Each row gives the calculated surface energy and mean nearest-neighbour distance of one of 12 films with (110) faces (MACE-MPA-0, MACE 0.3.16).

```json
[
  {"crystal": "InN(110)", "crystal structure": "rock salt", "film": "4.9 Å", "surface energy (J/m²)": 1.6, "mean nearest-neighbour distance (Å)": 2.31},
  {"crystal": "Ti2AlGa(110)", "crystal structure": "Pmmm", "film": "6.9 Å", "surface energy (J/m²)": 1.5, "mean nearest-neighbour distance (Å)": 2.75},
  {"crystal": "Cr(110)", "crystal structure": "bcc", "film": "22.1 Å", "surface energy (J/m²)": 3.1, "mean nearest-neighbour distance (Å)": 2.46},
  {"crystal": "Nb(110)", "crystal structure": "bcc", "film": "4.7 Å", "surface energy (J/m²)": 2.0, "mean nearest-neighbour distance (Å)": 2.81},
  {"crystal": "MgHf2IN3(110)", "crystal structure": "P4/mmm", "film": "11.2 Å", "surface energy (J/m²)": 0.5, "mean nearest-neighbour distance (Å)": 2.31},
  {"crystal": "MnFeNi2(110)", "crystal structure": "Pmmm", "film": "8.3 Å", "surface energy (J/m²)": 2.0, "mean nearest-neighbour distance (Å)": 2.46},
  {"crystal": "NbAl3Pt2(110)", "crystal structure": "Pmc2_1", "film": "3.7 Å", "surface energy (J/m²)": 1.8, "mean nearest-neighbour distance (Å)": 2.55},
  {"crystal": "Co3Ni(110)", "crystal structure": "P4/mmm", "film": "5.2 Å", "surface energy (J/m²)": 2.6, "mean nearest-neighbour distance (Å)": 2.45},
  {"crystal": "ZrTaC2(110)", "crystal structure": "P4/mmm", "film": "6.8 Å", "surface energy (J/m²)": 2.0, "mean nearest-neighbour distance (Å)": 2.24},
  {"crystal": "CdSnSe2(110)", "crystal structure": "P4/mmm", "film": "11.6 Å", "surface energy (J/m²)": 0.2, "mean nearest-neighbour distance (Å)": 2.81},
  {"crystal": "VIr(110)", "crystal structure": "P4/mmm", "film": "9.6 Å", "surface energy (J/m²)": 2.9, "mean nearest-neighbour distance (Å)": 2.64},
  {"crystal": "Mg2ZnPd(110)", "crystal structure": "Heusler", "film": "9.1 Å", "surface energy (J/m²)": 0.8, "mean nearest-neighbour distance (Å)": 2.75}
]
```

No clear link between surface energy and mean nearest-neighbour distance appears in these values.